# Computed densities of states near the Fermi level for crystals of space group R3

For 8 crystals of space group R3, the table gives the densities of states near the Fermi level. These are calculated values, obtained with LDA in GPAW. We took the structures as relaxed with PBEsol and did not relax them again. The mean atomic mass is included for reference and follows from the formula, not from any calculation.

| crystal | mean atomic mass (u) | DOS within 0.2 eV of the Fermi level (states/eV per atom) |
|---|---|---|
| GaHgSn2O6 | 60.4 | 0.1 |
| Li2IrOsO6 | 49.2 | 0.4 |
| ZnCdW2O6 | 64.1 | 0.4 |
| LiAgIr2O6 | 59.5 | 0.6 |
| V3FeSi4 | 40.1 | 0.7 |
| FeCo3Si4 | 43.1 | 0.8 |
| TiFe2BiO6 | 46.5 | 0.8 |
| Fe3Co3Pd | 64.4 | 1.0 |

In this table, Fe3Co3Pd has the highest density of states near the Fermi level, at 1.0 states/eV per atom, and GaHgSn2O6 the lowest, at 0.1 states/eV per atom. Sorting the crystals by density of states near the Fermi level does not put them in any recognizable order of mean atomic mass. Crystals that contain iron, 4 in this table, average 0.8 states/eV per atom in density of states near the Fermi level, while the others average 0.4 states/eV per atom.